### Calculated band gaps of crystals of four elements

Calculations with revPBE+D3(BJ) in SIESTA gave band gaps for 8 crystals of four elements. The results are listed below. Before these calculations, the structures had been relaxed with PBE. The mean atomic mass comes from the formula, not from the calculations.

| crystal | band gap (eV) | mean atomic mass (u) |
|---|---|---|
| Al2In3Sb3As2 (R3m) | 0.0 | 91.35 |
| Li4Ag4SO3 (Imm2) | 1.2 | 44.94 |
| Li4Ag4S3O (Imm2) | 1.4 | 47.62 |
| Zn2GeSnO6 (R3) | 1.3 | 41.81 |
| Ga2In3Sb4As (R3m) | 0.0 | 104.59 |
| CsPH2O4 (P2_1/m) | 5.4 | 28.74 |
| Li2Ag2SO (Immm) | 1.2 | 46.28 |
| Rb3K3Au2O2 (P-4m2) | 0.3 | 79.96 |

Where the mean atomic mass is higher, the band gap is mostly smaller. Li4Ag4S3O does not follow this. Its mean atomic mass is higher than that of Li4Ag4SO3, 47.62 u against 44.94 u. Yet its band gap is larger: 1.4 eV against 1.2 eV. Some of these crystals exist only on paper. Calculations of this kind cannot tell which ones can be made.